Collected here are the mean nearest-neighbour distance and effective hole mass of 6 single layers. None of the values is taken from experiment, since each was obtained in a PBEsol calculation with GPAW.

| crystal | mean nearest-neighbour distance (Å) | hole mass (mₑ) |
|---|---|---|
| Ge5SnTe3Se3 | 2.62 | 0.151 |
| ZrHfSe4 | 2.66 | 0.161 |
| PbBi2Te4 | 3.11 | 0.230 |
| Ga5InTe6 | 2.58 | 0.351 |
| SrO | 2.45 | 0.585 |
| ZrHfO4 | 2.10 | 1.696 |

A general tendency emerges from the data, in that a smaller effective hole mass is usually found in crystals with a larger mean nearest-neighbour distance. Not all crystals follow the trend, as PbBi2Te4 and Ge5SnTe3Se3 show. The mean nearest-neighbour distance is larger for PbBi2Te4 (3.11 Å versus 2.62 Å), but the effective hole mass of PbBi2Te4, 0.230 mₑ, is larger than that of Ge5SnTe3Se3, 0.151 mₑ. The mean nearest-neighbour distance of PbBi2Te4, 3.11 Å, is the largest in the set, whereas that of ZrHfO4, 2.10 Å, is the smallest.